For 10 crystals of space group P2_1 the table gives shear modulus and longitudinal speed of sound. The numbers were calculated with PET-OMat-S, run in UPET.

| crystal | shear modulus (GPa) | longitudinal speed of sound (km/s) |
|---|---|---|
| AlInAg2Se4 | 13 | 3.39 |
| SiGe | 48 | 5.39 |
| Pd4Ge2SnPb | 33 | 3.84 |
| InCo2Sb | 44 | 4.29 |
| HfMoO4 | 97 | 6.50 |
| Ba2SnPbS4 | 14 | 3.00 |
| Al2CoNi | 71 | 6.51 |
| HfVO4 | 85 | 6.64 |
| FePtSiGe | 50 | 4.34 |
| Al2CoCu | 67 | 6.27 |

The highest shear modulus belongs to HfMoO4, at 97 GPa, and the lowest shear modulus to AlInAg2Se4, at 13 GPa. A higher longitudinal speed of sound usually comes with a higher shear modulus here, with some exceptions. The trend fails for AlInAg2Se4 and Ba2SnPbS4. AlInAg2Se4 leads in longitudinal speed of sound, 3.39 km/s to 3.00 km/s, and yet its shear modulus of 13 GPa is lower than the 14 GPa of Ba2SnPbS4.